This table collects PBE results for the defect formation energy, outward shift of the neighbours and gap between filled and empty levels of 12 point defects in crystals that contain zinc. I performed the calculations with SIESTA.

| crystal | crystal structure | defect | defect formation energy (eV) | mean outward shift of neighbours (Å) | gap between filled and empty levels (eV) |
|---|---|---|---|---|---|
| MgZnO2 | P3m1 | Mg-on-Zn antisite, cell of 36 atoms | -2.311 | -0.013 | 1.996 |
| ZnH2O2 | – | O vacancy, sheet, cell of 34 atoms | 3.384 | -1.126 | 2.948 |
| Zn6SeS5 | Cm | Se-on-S antisite (site 2 of 5), cell of 24 atoms | 0.539 | 0.089 | 1.914 |
| Zn2SnO4 | spinel | Zn-on-Sn antisite, cell of 28 atoms | 2.707 | -0.003 | 0.000 |
| Mg3ZnF8 | Pmmm | Zn-on-Mg antisite (site 2 of 3), cell of 36 atoms | 3.503 | 0.027 | 5.414 |
| CdZnS2 | P3m1 | S vacancy (next to 1 Cd and 3 Zn), cell of 35 atoms | 3.351 | -0.066 | 1.603 |
| ZnCd3S4 | P3m1 | Cd-on-Zn antisite, cell of 32 atoms | 0.163 | 0.140 | 1.389 |
| ZnHgS2 | P3m1 | Zn-on-Hg antisite, cell of 36 atoms | -1.092 | -0.171 | 0.804 |
| Zn2CdO3 | P3m1 | O vacancy (next to 4 Zn), cell of 23 atoms | 4.029 | -0.105 | 0.417 |
| HgZnTe2 | R3m | Te-on-Zn antisite, cell of 28 atoms | 2.177 | 0.295 | 0.463 |
| Mg2ZnO3 | P-3m1 | O vacancy (next to 6 Mg), cell of 23 atoms | 6.650 | 0.013 | 0.941 |
| Zn4Te2SeS | P3m1 | Te vacancy (site 1 of 2), cell of 31 atoms | 2.938 | -0.147 | 0.739 |

In these data, knowing the outward shift of the neighbours of a crystal says little about its defect formation energy. The Te-on-Zn antisite in HgZnTe2 shows the largest outward shift of the neighbours in the table, 0.295 Å, while the O vacancy in ZnH2O2 shows the smallest, -1.126 Å.

I consider neutral defects only, with energies taken relative to the pure elements as the reservoirs for exchanged atoms.